### Data set of maximum gap near the Fermi level and defect formation energy for point defects in crystals that contain sulfur

This data set lists the maximum gap near the Fermi level and defect formation energy of 14 point defects in crystals that contain sulfur, all calculated with PBEsol in Quantum ESPRESSO.

```
crystal     crystal structure                                                                 defect  max. gap near the Fermi level (eV)  defect formation energy (eV)
Zn2SeS                   P3m1                    Zn vacancy (next to 1 S and 3 Se), cell of 35 atoms                                1.53                         3.198
Ag3SbS3                   R3c                                    Ag-on-Sb antisite, cell of 28 atoms                                0.78                         1.720
Cd2SeS                  P-4m2  Se vacancy, +1.5% biaxial strain in the (001) plane, cell of 31 atoms                                1.41                         2.782
Zn2Cd2Se3S                 Pm                                       S interstitial, cell of 33 atoms                                0.95                         1.111
Sb2S3                       –                Sb-on-S antisite (1-fold site), sheet, cell of 30 atoms                                0.55                         1.360
Al2S3                    R-3c                                           Al vacancy, cell of 39 atoms                                2.28                         3.281
MgIn2S4                spinel                                           In vacancy, cell of 27 atoms                                1.52                         4.419
Zn6Se5S                    Cm                       S-on-Zn antisite (site 3 of 6), cell of 24 atoms                                0.60                         3.319
WS2                         –                               S-on-W antisite, sheet, cell of 36 atoms                                0.61                         7.364
ZnCd2Te2S                P3m1                                    Cd-on-Zn antisite, cell of 24 atoms                                0.21                         0.128
Sr2SnS4                  Ama2                              S vacancy (3-fold site), cell of 27 atoms                                2.04                         1.494
In2CS                     R3m                                            C vacancy, cell of 27 atoms                                0.83                        -0.789
Cd2SbPS6                    –                       S vacancy (3-fold site), sheet, cell of 29 atoms                                1.41                        -0.057
Al2CS                     R3m                             Al vacancy (3-fold site), cell of 27 atoms                                0.31                         6.061
```

The Al vacancy in Al2S3 has the largest maximum gap near the Fermi level in this set, 2.28 eV, while the Cd-on-Zn antisite in ZnCd2Te2S has the smallest, 0.21 eV. Knowing the maximum gap near the Fermi level of a crystal in this set does not tell you much about its defect formation energy. With a maximum gap near the Fermi level of 0.60 eV for the S-on-Zn antisite in Zn6Se5S and 0.61 eV for the S-on-W antisite in WS2, the two are close in this respect. Their defect formation energy, however, differs clearly, at 3.319 eV against 7.364 eV. The defects are neutral, and their energies are for atoms exchanged with the pure elements.